For a first look at films with (10-10) faces, the table shows the work function and density of states near the Fermi level of 7 of them, as calculated with PBE in CP2K. A different method, LDA, was used earlier to relax the crystal structures.

| crystal | crystal structure | film | work function (eV) | DOS within 0.2 eV of the Fermi level (states/eV per atom) |
|---|---|---|---|---|
| Ag2F(10-10) | CdI2 type | 5.0 Å | 5.90 | 0.176 |
| Ta2NbC3(10-10) | P-3m1 | 8.1 Å | 4.31 | 0.358 |
| TiS(10-10) | NiAs type | 13.8 Å | 3.98 | 0.866 |
| Zr2HfN3(10-10) | P-3m1 | 11.0 Å | 3.78 | 0.361 |
| TaN(10-10) | P-62m | 16.3 Å | 4.36 | 0.226 |
| NbN(10-10) | NiAs type | 5.1 Å | 3.40 | 0.760 |
| CuPtSn2(10-10) | P-3m1 | 3.5 Å | 4.35 | 0.431 |

- The density of states near the Fermi level runs from 0.176 states/eV per atom for Ag2F(10-10) up to 0.866 states/eV per atom for TiS(10-10).
- There is a tendency here: a higher density of states near the Fermi level usually goes along with a smaller work function.
- Here is one case that does not fit: the density of states near the Fermi level is 0.866 states/eV per atom for TiS(10-10) and 0.361 states/eV per atom for Zr2HfN3(10-10), while the work function is 3.98 eV for TiS(10-10) and 3.78 eV for Zr2HfN3(10-10), so TiS(10-10) has the larger work function of the two.